Below are the maximum shift of a host atom, outward shift of the neighbours and defect formation energy of 9 point defects in crystals that contain tungsten, obtained from PET-OMAD-S calculations in UPET 0.3.1.

| crystal | crystal structure | defect | max. shift of a host atom (Å) | mean outward shift of neighbours (Å) | defect formation energy (eV) |
|---|---|---|---|---|---|
| HfWO4 | P4/mmm | W vacancy, cell of 23 atoms | 0.27 | 0.27 | -1.3 |
| WMo | P4/mmm | Mo-on-W antisite, +0.75% biaxial strain in the (001) plane, cell of 32 atoms | 0.00 | 0.00 | 0.0 |
| VW2N3 | P-6m2 | W-on-V antisite, cell of 24 atoms | 0.04 | 0.02 | 2.5 |
| NbW2 | I4/mmm | W-on-Nb antisite, −1.6% biaxial strain in the (001) plane, cell of 27 atoms | 0.02 | -0.02 | 0.1 |
| NbW4 | I4/mmm | W vacancy (next to 4 Nb and 4 W), cell of 24 atoms | 0.06 | -0.04 | 3.3 |
| W2Mo | CdI2 type | Mo-on-W antisite, cell of 27 atoms | 0.00 | 0.00 | 0.0 |
| Nb2W3 | I4/mmm | W-on-Nb antisite, cell of 25 atoms | 0.02 | -0.02 | -0.1 |
| WMoN2 | P3m1 | Mo vacancy (site 2 of 2), cell of 31 atoms | 0.11 | 0.00 | -0.2 |
| TaNbWP3 | P3m1 | W vacancy, cell of 23 atoms | 0.06 | -0.05 | 2.1 |

The maximum shift of a host atom and the defect formation energy show no clear relation in this table. Each defect is neutral, and its energy counts atoms as exchanged with the pure elements.